**Crystals of space group Pmn2_1: lattice parameter c, density and density of states near the Fermi level**

Using VASP and r2SCAN, the lattice parameter c, density and density of states near the Fermi level were calculated for 11 crystals of space group Pmn2_1, as listed in the table below. Unlike the other columns, the mean atomic mass is not computed but simply read off from the formula.

| crystal | c (Å) | density (g/cm³) | mean atomic mass (u) | DOS within 0.2 eV of the Fermi level (states/eV per atom) |
|---|---|---|---|---|
| PtIrSiGe | 6.137 | 13.280 | 122.0 | 0.13 |
| TiWSi2 | 4.814 | 8.278 | 72.0 | 0.41 |
| CoPtSiGe | 6.011 | 10.511 | 88.7 | 0.18 |
| HfNiGe2 | 5.438 | 9.916 | 95.6 | 0.38 |
| ZrTiN | 5.185 | 5.950 | 51.0 | 0.46 |
| PdIrSi2 | 6.070 | 10.155 | 88.7 | 0.16 |
| TiNiGePb | 5.359 | 8.716 | 96.6 | 0.38 |
| Pd2SiGe | 6.213 | 8.418 | 78.4 | 0.24 |
| GaBSbN | 5.728 | 6.052 | 54.1 | 0.07 |
| CuAg2Sb | 5.976 | 9.250 | 100.3 | 0.22 |
| VWN2 | 5.549 | 9.623 | 65.7 | 0.68 |

Of all the crystals listed, VWN2 comes out with the highest density of states near the Fermi level (0.68 states/eV per atom), while GaBSbN has the lowest (0.07 states/eV per atom). The lattice parameter c mostly falls as the density of states near the Fermi level rises. Pd2SiGe and GaBSbN go against this: Pd2SiGe has a density of states near the Fermi level of 0.24 states/eV per atom and GaBSbN one of 0.07 states/eV per atom, but the lattice parameter c is 6.213 Å for Pd2SiGe and 5.728 Å for GaBSbN, so that of Pd2SiGe is larger.